For 13 crystals that contain bromine, band gaps were calculated with HSE06 in VASP and are tabulated below. Geometries come from an earlier relaxation with r2SCAN+rVV10. Mean atomic masses derive from the chemical formulas, not from the calculations.

```
crystal	structure	band gap (eV)	mean atomic mass (u)
H2SeC6S2Br2	P-1	0.206	29
CrSBr	Pmmn	1.734	55
BaSnBr2O2	P4mm	0.634	75
SnPBr	P3m1	1.311	77
MoBr6	Im-3m	1.443	82
SnPbBr2O2	P4mm	0.000	86
ScPbPBr2	P-6m2	1.700	89
SnAsBr	P3m1	0.850	91
ScPbAsBr2	P-6m2	1.593	97
AgPbBrO	P4/nmm	1.179	103
ScPbSbBr2	P-6m2	1.117	107
SnPbBr4	P4/nmm	1.913	108
SnBiBr	P3m1	0.000	136
```

- With only one element changing down its group, the band gap declines throughout: ScPbPBr2 1.700 eV, ScPbAsBr2 1.593 eV, ScPbSbBr2 1.117 eV.
- Band gap and mean atomic mass show no clear relation in this table.
- The mean band gap is 0.604 eV for the 3 crystals that contain oxygen and 1.187 eV for all others.